# Worked example: volume per atom, band gap and density of crystals that contain phosphorus

Using SIESTA with PBEsol+D3(BJ), volume per atom, band gap and density were computed for 8 crystals that contain phosphorus, and these values make up the table below. Keep in mind that the mean atomic mass follows from the formula alone.

| crystal | structure | volume per atom (Å³) | band gap (eV) | mean atomic mass (u) | density (g/cm³) |
|---|---|---|---|---|---|
| GaAlP2 | P-4m2 | 20.05 | 1.44 | 40 | 3.28 |
| AlGaInP3 | Cm | 21.66 | 1.42 | 51 | 3.89 |
| MgSiP2 | I-42d | 20.44 | 1.05 | 29 | 2.32 |
| GaBP2 | P-4m2 | 15.39 | 0.21 | 36 | 3.84 |
| Al3Ga2P5 | I-4m2 | 20.17 | 1.43 | 38 | 3.09 |
| SrCd2P2 | P-3m1 | 22.38 | 1.02 | 75 | 5.55 |
| AlP | zinc blende | 20.26 | 1.41 | 29 | 2.37 |
| AlGa3P4 | I-42m | 20.00 | 1.47 | 45 | 3.74 |

Of all entries, SrCd2P2 shows the highest density (5.55 g/cm³), while MgSiP2 shows the lowest (2.32 g/cm³). Density and mean atomic mass tend to move together here, a higher density mostly coming with a higher mean atomic mass. Against the tendency, GaBP2 combines a higher density than GaAlP2 (3.84 g/cm³ against 3.28 g/cm³) with a mean atomic mass that is lower (36 u against 40 u). Although its atoms are heavier, GaAlP2 is the less dense of the two. The reason is that they take up more room: the volume per atom is 20.05 Å³ for GaAlP2 against 15.39 Å³ for GaBP2, and density is the mean atomic mass divided by the volume per atom.